Point defects in crystals that contain lead: calculated distance to the site's neighbours and change in volume per atom

We calculate the distance to the site's neighbours and change in volume per atom of 8 point defects in crystals that contain lead with PBEsol in Quantum ESPRESSO, and the table below gives the results.

| crystal | crystal structure | defect | mean distance to neighbours (Å) | change in volume (%) |
|---|---|---|---|---|
| BaGe2PbO6 | P4/mmm | 12.5% Al | 1.9667 | -0.42 |
| Ti2Pb2P3F3 | Pmmm | C-doped, cell of 30 atoms | 1.9738 | -1.98 |
| TiSnPb2O6 | P4mm | Ta-doped, cell of 40 atoms | 2.0046 | 0.37 |
| Ba2TiPbO6 | Fm-3m | F-doped, cell of 30 atoms | 2.2439 | 2.42 |
| Ni3Pb2S2 | R-3m | Mg-doped, cell of 28 atoms | 2.3449 | 2.54 |
| Pb2SeS | P4/nmm | 12.5% P | 2.9035 | -0.86 |
| Nb6SnPb | Pm-3 | In-doped, cell of 32 atoms | 2.9500 | 0.02 |
| Sc5Pb3 | P6_3/mcm | Bi-doped, cell of 32 atoms | 3.1706 | -0.02 |

The change in volume per atom ranges from -1.98 % for C-doped Ti2Pb2P3F3 to 2.54 % for Mg-doped Ni3Pb2S2. The distance to the site's neighbours does not follow the change in volume per atom in any clear way in this set.